## Lattice parameter a and density for a set of crystals with the Heusler structure that contain ruthenium

We calculated the lattice parameter a and density of 6 crystals with the Heusler structure that contain ruthenium with LDA in GPAW, and the table summarizes the results. No calculation was needed for the mean atomic mass, since it follows from the formula.

| crystal | mean atomic mass (u) | a (Å) | density (g/cm³) |
|---|---|---|---|
| LuZrRu2 | 117.08 | 6.45 | 11.61 |
| LuTiRu2 | 106.24 | 6.27 | 11.46 |
| TiNbRu2 | 85.73 | 6.14 | 9.85 |
| MnRu2Sn | 93.95 | 6.09 | 11.03 |
| TiAlRu2 | 69.25 | 5.98 | 8.59 |
| Al2NiRu | 53.43 | 5.80 | 7.29 |

The lattice parameter a ranges from 5.80 Å for Al2NiRu to 6.45 Å for LuZrRu2. The mean atomic mass and the lattice parameter a tend to go together in this table: a higher mean atomic mass usually comes with a larger lattice parameter a. MnRu2Sn and TiNbRu2 go against this trend. MnRu2Sn has the higher mean atomic mass of the two (93.95 u against 85.73 u), yet its lattice parameter a (6.09 Å) is smaller than that of TiNbRu2 (6.14 Å).